Listed below are 8 point defects in crystals that contain zinc, each with its change in volume per atom and distance to the site's neighbours as calculated with MACE-MPA-0 in MACE.

| crystal | crystal structure | defect | change in volume (%) | mean distance to neighbours (Å) |
|---|---|---|---|---|
| Zn3Cd2Te2S3 | R3m | 25% In | 0.779 | 2.840 |
| MgZn3O4 | Pm | 12.5% N | 0.143 | 1.962 |
| ZnSe | wurtzite | I-doped, +2% biaxial strain in the (0001) plane, cell of 36 atoms | 0.607 | 2.806 |
| ZnGeO3 | R3c | Se-doped, cell of 40 atoms | 6.138 | 2.342 |
| Zn4SeS3 | Pm | 12.5% Ga | -0.286 | 2.393 |
| Zn2Cu5 | R-3m | 12.5% Mn | 0.057 | 2.628 |
| MgZn5S6 | P3m1 | 20% Ga | 2.379 | 2.456 |
| MgZn2CdO4 | R3m | 6.25% P | 2.589 | 2.358 |

No clear connection between the change in volume per atom and the distance to the site's neighbours appears in these data.